### Electron affinity, minimum direct gap and ionisation energy of films with (100) faces

Here we give the electron affinity, minimum direct gap and ionisation energy of 15 films with (100) faces. The values come from LDA calculations in CP2K 2026.2. We did not relax the structures again. They had been relaxed with PBE before.

\begin{tabular}{lrrrrr}
\hline
crystal & crystal structure & film & electron affinity (eV) & minimum direct gap (eV) & ionisation energy (eV) \\
\hline
Si(100) & C2/m & 10.4 Å, H-capped & 3.66 & 1.186 & 4.8 \\
In5Sb3As2(100) & I-4m2 & 9.2 Å & 4.25 & 0.516 & 4.8 \\
KLaTi2O6(100) & I-42m & 5.5 Å & 2.31 & 2.981 & 5.2 \\
GaInTeSe(100) & C2 & 4.2 Å & 4.22 & 1.383 & 5.4 \\
K2CdSiSe4(100) & I-4 & 7.5 Å & 3.87 & 1.435 & 5.3 \\
Ga2In3As4P(100) & Imm2 & 8.4 Å & 4.22 & 0.787 & 5.0 \\
Al2O3(100) & Pbcn & 3.5 Å & 3.46 & 2.982 & 6.4 \\
Sc4Se2SO3(100) & C2 & 4.4 Å & 3.97 & 1.583 & 5.6 \\
ZnHg4Te5(100) & I-4m2 & 4.6 Å & 3.80 & 1.499 & 5.3 \\
Al2GaAs2N(100) & Imm2 & 7.6 Å & 4.00 & 1.287 & 5.3 \\
Al3Ga2InSb6(100) & C2 & 6.7 Å & 4.73 & 0.403 & 5.1 \\
Sn4PbSe5(100) & I4/mmm & 8.6 Å & 4.10 & 0.822 & 4.9 \\
In5AsP4(100) & I-4m2 & 4.2 Å & 3.84 & 1.618 & 5.5 \\
Al2Ga3As5(100) & Imm2 & 6.1 Å & 4.90 & 0.597 & 5.2 \\
GaInSbAs(100) & Pmm2 & 15.3 Å & 4.46 & 0.206 & 4.7 \\
\hline
\end{tabular}

The minimum direct gap ranges from 0.206 eV for GaInSbAs(100) to 2.982 eV for Al2O3(100). In most cases, a crystal with a larger minimum direct gap has a smaller electron affinity. This is a tendency, not a law. Compare Sc4Se2SO3(100) and Si(100): minimum direct gap 1.583 eV and 1.186 eV, electron affinity 3.97 eV and 3.66 eV. Here the crystal with the larger minimum direct gap has the larger electron affinity, against the trend. The minimum direct gap averages 2.515 eV over the 3 crystals that contain oxygen. Over the other crystals it averages 0.978 eV.